The mean nearest-neighbour distance, density of states near the Fermi level and work function of 10 films with (11-20) faces that contain tin have been calculated with PBEsol, using GPAW. The results are collected in the following table.

```
crystal            crystal structure                     film  mean nearest-neighbour distance (Å)  DOS within 0.2 eV of the Fermi level (states/eV per atom)  work function (eV)
Al5Cu7Sn2(11-20)                   –  10 Å, Sn at the surface                               2.4974                                                       0.22                4.36
Si4Ge2SnC3(11-20)               P3m1                    5.2 Å                               1.9796                                                       0.28                4.68
ZnSnTeC(11-20)                   R3m                    5.7 Å                               2.0858                                                       0.36                4.54
Si2GeSnC2(11-20)                P3m1                    7.0 Å                               1.9763                                                       0.42                4.75
BaGa4Sn(11-20)                  P3m1                    9.5 Å                               2.8159                                                       0.43                3.35
AuSn(11-20)                NiAs type                    4.3 Å                               2.7327                                                       0.43                4.11
CdSnAs2(11-20)                  R-3m                    7.9 Å                               2.7063                                                       0.45                4.69
InAuPdSn(11-20)                 P3m1                    8.4 Å                               2.6885                                                       0.52                4.42
SnBi(11-20)                        –   9 Å, Sn at the surface                               3.0457                                                       0.54                4.30
Hf3Rh2Sn5(11-20)                   –   8 Å, Rh at the surface                               2.7724                                                       0.60                4.31
```

Of all entries, Hf3Rh2Sn5(11-20) has the highest density of states near the Fermi level, at 0.60 states/eV per atom, while Al5Cu7Sn2(11-20) has the lowest, at 0.22 states/eV per atom. Crystals with a larger mean nearest-neighbour distance tend to have a higher density of states near the Fermi level as well. An exception is found in Al5Cu7Sn2(11-20) and Si2GeSnC2(11-20): the mean nearest-neighbour distance of Al5Cu7Sn2(11-20) is larger (2.4974 Å against 1.9763 Å), yet its density of states near the Fermi level is lower (0.22 states/eV per atom against 0.42 states/eV per atom). A deviation of the same kind is observed for BaGa4Sn(11-20) relative to InAuPdSn(11-20). The mean nearest-neighbour distance of BaGa4Sn(11-20) is larger, at 2.8159 Å against 2.6885 Å, but a lower density of states near the Fermi level is obtained for it (0.43 states/eV per atom against 0.52 states/eV per atom). Although AuSn(11-20) and Hf3Rh2Sn5(11-20) have almost equal mean nearest-neighbour distances (2.7327 Å and 2.7724 Å), their densities of states near the Fermi level are clearly different, at 0.43 states/eV per atom and 0.60 states/eV per atom. Averaged over the 3 crystals that contain carbon, the density of states near the Fermi level is 0.35 states/eV per atom, while the remaining crystals average 0.46 states/eV per atom.